For this table we took 9 crystals that contain aluminium and ran PET-OMAD-S calculations in UPET to get their density, volume per atom and formation energy. The mean atomic mass in the table was not a calculated result. It followed directly from the formula.

```
crystal        structure  density (g/cm³)  mean atomic mass (u)  volume per atom (Å³)  formation energy (eV/atom)
AlGaHgTe4            I-4             6.09                   115                31.485                       -0.29
Al4BiSb2As         I-42m             4.70                    79                28.063                       -0.12
Al2GaP3               Cc             2.95                    36                20.350                       -0.51
HfAlAu      half-Heusler            11.10                   134                20.076                       -0.54
Al5As2P2N            R3m             3.12                    36                19.217                       -0.47
NbAl3             I4/mmm             4.61                    43                15.655                       -0.42
Ti3Al5              Pmmm             3.70                    35                15.630                       -0.41
Ti3AlC2         P6_3/mmc             4.33                    32                12.428                       -0.84
Sc4Al2InN7            Cm             5.02                    32                10.564                       -1.49
```

We saw volume per atom follow mean atomic mass in the main, so that a higher mean atomic mass usually went with a larger volume per atom. One exception was HfAlAu against Al4BiSb2As. HfAlAu had the higher mean atomic mass (134 u against 79 u), yet its volume per atom was smaller, 20.076 Å³ against 28.063 Å³. Of all the crystals, AlGaHgTe4 had the largest volume per atom, 31.485 Å³, and Sc4Al2InN7 had the smallest volume per atom, 10.564 Å³.